### Crystals with the Heusler structure: density of states near the Fermi level and lattice parameter a

For 15 crystals with the Heusler structure the density of states near the Fermi level and lattice parameter a were computed with optB88-vdW, using VASP, and the results are listed below.

| crystal | DOS within 0.2 eV of the Fermi level (states/eV per atom) | a (Å) |
|---|---|---|
| AlFeCo2 | 0.3 | 5.6817 |
| AlGaCo2 | 0.6 | 5.7142 |
| AlNiCu2 | 0.4 | 5.7836 |
| TaAlNi2 | 0.6 | 5.9768 |
| Al2CuRh | 0.4 | 6.0000 |
| AlGaRu2 | 0.9 | 6.0278 |
| ZrAlNi2 | 0.8 | 6.1187 |
| NiCu2Sb | 0.4 | 6.1512 |
| NbAlRu2 | 0.1 | 6.1833 |
| LiIr2Sn | 0.3 | 6.2239 |
| NiCu2Bi | 0.4 | 6.3200 |
| TiTaW2 | 1.2 | 6.4169 |
| LiInAg2 | 0.3 | 6.6237 |
| LiAg2Sn | 0.2 | 6.6743 |
| Lu2TlAg | 0.7 | 7.2629 |

Lu2TlAg has the largest lattice parameter a, at 7.2629 Å, while AlFeCo2 has the smallest, at 5.6817 Å. The density of states near the Fermi level does not say much about the lattice parameter a here. The two do not follow any clear pattern.